**Calculated band gaps of crystals of space group R-3c**

For 13 crystals of space group R-3c, the band gaps given below were obtained from G0W0@PBE calculations performed with VASP. The crystal structures had previously been relaxed with PBE. Only the mean atomic mass is taken directly from the formula rather than from the calculations.

| crystal | mean atomic mass (u) | band gap (eV) |
|---|---|---|
| AlH3 | 7.50 | 4.199 |
| WO3 | 57.96 | 1.035 |
| GaBO3 | 25.71 | 6.070 |
| YGaO3 | 41.33 | 5.409 |
| LiBiO3 | 52.78 | 1.214 |
| MgCO3 | 16.86 | 8.262 |
| AlF3 | 20.99 | 12.160 |
| AlBO3 | 17.16 | 8.460 |
| CdCO3 | 34.48 | 4.565 |
| InBO3 | 34.73 | 4.486 |
| YAlO3 | 32.78 | 7.056 |
| LiNbO3 | 29.57 | 3.635 |
| TeO3 | 43.90 | 2.436 |

Of all entries, AlF3 shows the largest band gap, 12.160 eV, and WO3 the smallest, 1.035 eV. Crystals with a larger band gap tend to have a lower mean atomic mass.

An exception is YAlO3: its band gap (7.056 eV) is larger than that of AlH3 (4.199 eV), yet its mean atomic mass (32.78 u) is higher than that of AlH3 (7.50 u). Along the series AlBO3 8.460 eV, GaBO3 6.070 eV, InBO3 4.486 eV, in which a single element is replaced by its heavier congener, the band gap falls monotonically. For the 4 crystals that contain aluminium, the mean band gap amounts to 7.969 eV. The remaining crystals average 4.124 eV.